## Table of mean nearest-neighbour distance and formation energy for crystals that contain gadolinium

This entry collects 17 crystals that contain gadolinium. For each one I list the mean nearest-neighbour distance and formation energy, calculated in VASP 6.6.1 at the PBEsol level.

```
crystal	mean nearest-neighbour distance (Å)	formation energy (eV/atom)
Gd3InN (Pm-3m)	2.61	-1.0628
GdSn3 (Cu3Au type)	3.29	-0.5729
Gd2AuSb4 (P-4m2)	2.94	-0.7729
GdYO3 (P3m1)	2.28	-3.6040
LaGdP12 (Fm-3m)	2.35	0.6974
GdRh3B (Pm-3m)	2.25	-0.7546
LaGdAs2O8 (I-4m2)	1.82	-2.4352
GdCo2Ni3 (Cmmm)	2.45	-0.2069
GdFe2Ge2 (I4/mmm)	2.47	-0.5372
GdRh5 (P6/mmm)	2.66	-0.2588
GdZn2 (cubic Laves)	2.85	-0.3522
BaGdSi4 (Immm)	2.65	-0.4532
GdB3C3 (R3m)	1.66	-0.1187
Gd2SbO2 (I4/mmm)	2.49	-2.7692
LaGdSi4 (I-4m2)	2.59	-0.6946
GdAs (NiAs type)	2.94	-1.3795
KGdS2 (R-3m)	2.86	-1.9167
```

I checked whether the mean nearest-neighbour distance tracks the formation energy, and in this set it does not in any clear way.